For 11 crystals of two elements we collect here the volume per atom and density, obtained from calculations with PBE+U in the unnamed code. The mean atomic mass is not a result of the calculations. It follows directly from the chemical formula.

| crystal | volume per atom (Å³) | density (g/cm³) | mean atomic mass (u) |
|---|---|---|---|
| NdTe (rock salt) | 32.3 | 6.986 | 135.92 |
| NdSe (rock salt) | 26.7 | 6.943 | 111.61 |
| ZnTe (zinc blende) | 29.7 | 5.388 | 96.49 |
| ZnSe (zinc blende) | 23.8 | 5.043 | 72.18 |
| HfO2 (P4_2/nmc) | 11.4 | 10.221 | 70.16 |
| Mg3Cd (Cu3Au type) | 22.1 | 3.476 | 46.33 |
| CoO (rock salt) | 9.7 | 6.387 | 37.47 |
| FeF2 (rutile) | 12.9 | 4.035 | 31.28 |
| TiO2 (P4_2/nmc) | 10.3 | 4.305 | 26.62 |
| Na2O (Pn-3m) | 21.4 | 1.603 | 20.66 |
| Li2O (Pn-3m) | 12.1 | 1.371 | 9.96 |

The mean atomic mass and the volume per atom broadly go together: where the mean atomic mass is higher, the volume per atom is usually larger as well. The tendency breaks down for HfO2 and Na2O: HfO2 has the higher mean atomic mass of the two (70.16 u against 20.66 u), yet its volume per atom (11.4 Å³) is smaller than that of Na2O (21.4 Å³).

The 5 crystals that contain oxygen have a mean volume per atom of 13.0 Å³, the others one of 24.6 Å³. In this set, no crystal exceeds NdTe in volume per atom (32.3 Å³), and none falls below CoO (9.7 Å³).